For 18 crystals that contain copper, the mean nearest-neighbour distance and net spin moment per atom were calculated with PBEsol using VASP 6.6.1, and the results are collected in the table below.

| crystal | structure | mean nearest-neighbour distance (Å) | net moment per atom (μB) |
|---|---|---|---|
| Al3CoCu3 | R3m | 2.5071 | 0.1 |
| Li4In2CoCu | R3m | 2.6342 | 0.0 |
| Cr2CuSe4 | spinel | 2.3832 | 0.7 |
| NiCuIr | P3m1 | 2.5022 | 0.2 |
| FeCuCl4 | Cmmm | 2.3453 | 0.7 |
| MnCu4HgGe2Te8 | Amm2 | 2.5743 | 0.3 |
| Mn2NiCuSb2 | P-4m2 | 2.5426 | 1.4 |
| LaNdCuO4 | I4mm | 2.1625 | 0.4 |
| GaCuF4 | R-3m | 2.0423 | 0.0 |
| Al6Co2NiCuAg2 | Pmm2 | 2.4920 | 0.1 |
| Co3Cu | P-3m1 | 2.4229 | 1.2 |
| K2CuWF6 | Fm-3m | 2.2555 | 0.3 |
| Ni3Cu | R-3m | 2.4457 | 0.4 |
| K2CuCl4 | P4/mmm | 2.5287 | 0.1 |
| CeCu2SiGe | I4mm | 2.5168 | 0.0 |
| GdInCuO4 | I4mm | 2.0826 | 1.0 |
| CuRh2O4 | spinel | 2.0066 | 0.1 |
| Nd2CuO4 | I4/mmm | 2.1476 | 0.8 |

The mean nearest-neighbour distance ranges from 2.0066 Å for CuRh2O4 to 2.6342 Å for Li4In2CoCu. No clear connection between the net spin moment per atom and the mean nearest-neighbour distance can be discerned in these data.

Calculations of this kind do not establish whether all of these crystals can be synthesised, and some of them exist only on paper.